The table below collects the volume per atom and effective electron mass for 8 crystals of space group P4/nmm. Every value comes from a PBE calculation carried out in VASP.

```
crystal,volume per atom (Å³),electron mass (mₑ)
BaCdSbF,26.612,0.2
BiClO,20.439,0.4
RbKSeBr6,34.739,0.4
NbAsO5,13.571,0.5
SrHBr,22.280,0.6
YClO,17.208,0.6
TaPO5,12.266,1.5
NbPO5,12.579,1.7
```

As a rule, though not without exceptions, the crystals whose effective electron mass is larger are those whose volume per atom is smaller. Set against NbAsO5, SrHBr breaks the pattern: with 0.6 mₑ its effective electron mass is larger than the 0.5 mₑ of NbAsO5, but with 22.280 Å³ its volume per atom is larger than the 13.571 Å³ of NbAsO5. The 5 crystals that contain oxygen have a mean volume per atom of 15.213 Å³, compared with 27.877 Å³ for the rest. The volume per atom ranges from 12.266 Å³ for TaPO5 up to 34.739 Å³ for RbKSeBr6. PBE usually gives volumes slightly larger than measured ones, and so densities that are slightly too low.